Results for densities of states near the Fermi level of crystals of three elements

This table contains 9 crystals of three elements. Their densities of states near the Fermi level were computed in VASP with revPBE+D3(BJ). Before the values were calculated, the structures were relaxed with PBE. It should be kept in mind that the mean atomic mass is given by the formula alone.

| crystal | structure | DOS within 0.2 eV of the Fermi level (states/eV per atom) | mean atomic mass (u) |
|---|---|---|---|
| LuGaPb | Imma | 0.574 | 151 |
| LuGaSb | Imma | 0.431 | 122 |
| LuGaSn | Imma | 0.514 | 121 |
| LuGaGe | Imma | 0.399 | 106 |
| In2SbP | R3m | 0.050 | 96 |
| LiCdAg2 | Heusler | 0.311 | 84 |
| GaB2Sb3 | P3m1 | 0.105 | 76 |
| CaAl2Ge2 | P-3m1 | 0.110 | 48 |
| Li2CuGe | F-43m | 0.266 | 38 |

The density of states near the Fermi level ranges from 0.050 states/eV per atom for In2SbP to 0.574 states/eV per atom for LuGaPb. Where the density of states near the Fermi level is higher, the mean atomic mass is mostly higher too. Against the trend, a higher density of states near the Fermi level is found for Li2CuGe than for In2SbP (0.266 states/eV per atom and 0.050 states/eV per atom), whereas the mean atomic mass of Li2CuGe is lower: 38 u, compared with 96 u. Averaged over the 4 crystals that contain lutetium, the density of states near the Fermi level is 0.479 states/eV per atom, while the remaining crystals average 0.168 states/eV per atom. The density of states near the Fermi level is seen to rise at every step of the series LuGaGe 0.399 states/eV per atom, LuGaSn 0.514 states/eV per atom, LuGaPb 0.574 states/eV per atom, in which a single element is replaced by the next one down its group.